Crystals of the CsCl type compared by lattice parameter a and Debye temperature

Here we give calculated lattice parameter a and Debye temperature for 9 crystals of the CsCl type. All values come from LDA runs in GPAW 26.7.0.

| crystal | a (Å) | elastic Debye temperature (K) |
|---|---|---|
| LaZn | 3.64 | 225.29 |
| CaIn | 3.73 | 249.87 |
| YZn | 3.47 | 289.91 |
| ScZn | 3.26 | 389.78 |
| FeRh | 2.94 | 392.14 |
| TiOs | 3.04 | 441.72 |
| GaRu | 2.97 | 443.59 |
| AlRu | 2.96 | 537.53 |
| AlFe | 2.82 | 647.65 |

In this set, the Debye temperature is highest for AlFe (647.65 K) and lowest for LaZn (225.29 K). As the Debye temperature rises, the lattice parameter a mostly drops, though not in every case. Despite a Debye temperature of 443.59 K, higher than the 392.14 K of FeRh, GaRu has a lattice parameter a of 2.97 Å, which is larger than the 2.94 Å of FeRh.